## Energy above the bulk, mean nearest-neighbour distance and layer spacing of sheets that contain bromine

Here are 10 sheets that contain bromine, with their energy above the bulk, mean nearest-neighbour distance and layer spacing as calculated with PET-OMat-S+D3(BJ) using UPET 0.3.1.

```
crystal	form	energy above the bulk (J/m²)	mean nearest-neighbour distance (Å)	layer spacing (Å)
AuBr	5 layers	0.32	2.49	6.2005
TiPBr	3 layers	0.51	2.49	5.9330
NiBr2	2 layers	0.29	2.53	6.0317
Sb2IBrO2	2 layers	0.34	2.58	8.6403
Nb3Br8	3 layers	0.27	2.63	6.5191
Cd2AsBr	2 layers	0.29	2.65	7.1329
Sb2S2IBr	2 layers	0.47	2.67	8.3357
InBr3	3 layers	0.19	2.71	6.3442
Mg2SnBr6	2 layers	0.20	2.72	6.3129
CaCdBr4	3 layers	0.20	2.83	6.3133
```

TiPBr tops the list for energy above the bulk with 0.51 J/m², while InBr3 comes last with 0.19 J/m². As a rule, the energy above the bulk falls as the mean nearest-neighbour distance rises in this table. Not every pair fits. With a mean nearest-neighbour distance of 2.67 Å, Sb2S2IBr is ahead of NiBr2 at 2.53 Å, but its energy above the bulk of 0.47 J/m² is higher than the 0.29 J/m² of NiBr2.